## Crystals with the wurtzite structure, with band gaps

We calculated the band gaps of 11 crystals with the wurtzite structure with HSE06, using the unnamed code. The table collects the results. Structure relaxation was done separately, with r2SCAN. The column with the mean atomic mass needs no calculation. The formula fixes it.

```
crystal  band gap (eV)  mean atomic mass (u)
HgSe              0.00                139.78
BAs               1.78                 42.87
ZnTe              2.28                 96.49
LaN               2.15                 76.46
AlAs              2.39                 50.95
AlN               5.60                 20.49
SiSn              0.73                 73.40
TaN               0.00                 97.48
GaP               2.18                 50.35
WN                0.00                 98.92
CdTe              1.56                120.00
```

Crystals with a larger band gap mostly have a lower mean atomic mass. ZnTe and BAs go against this. ZnTe has the larger band gap, 2.28 eV to 1.78 eV, while its mean atomic mass of 96.49 u is higher than the 42.87 u of BAs.